# The electron affinity, band gap and ionisation energy of sheets that contain sulfur from calculation

Listed in the table are the electron affinity, band gap and ionisation energy of 6 sheets that contain sulfur, computed with revTPSS using the VASP code. Keep in mind that a different method, PBE+D3(BJ), was used to relax the crystal structures before these calculations were done.

| crystal | form | electron affinity (eV) | band gap (eV) | ionisation energy (eV) |
|---|---|---|---|---|
| WMoS4 | single layer | 4.029 | 1.807 | 5.84 |
| SnS2 | 2 layers | 5.186 | 1.609 | 6.79 |
| ZrHfS4 | single layer | 5.290 | 1.146 | 6.44 |
| Bi2Sb2Te3S3 | single layer | 4.700 | 0.778 | 5.48 |
| Zr2Se3S | single layer | 5.285 | 0.475 | 5.76 |
| ZrSnS4 | 2 layers | 6.354 | 0.262 | 6.62 |

WMoS4 stands out with the largest band gap in the table (1.807 eV), while the smallest band gap belongs to ZrSnS4 (0.262 eV). The electron affinity runs against the band gap here. In most pairs of crystals, the one with the larger band gap has the smaller electron affinity. One exception is worth pointing out: SnS2 has a larger band gap than Bi2Sb2Te3S3 (1.609 eV against 0.778 eV), but its electron affinity is larger, 5.186 eV compared with 4.700 eV.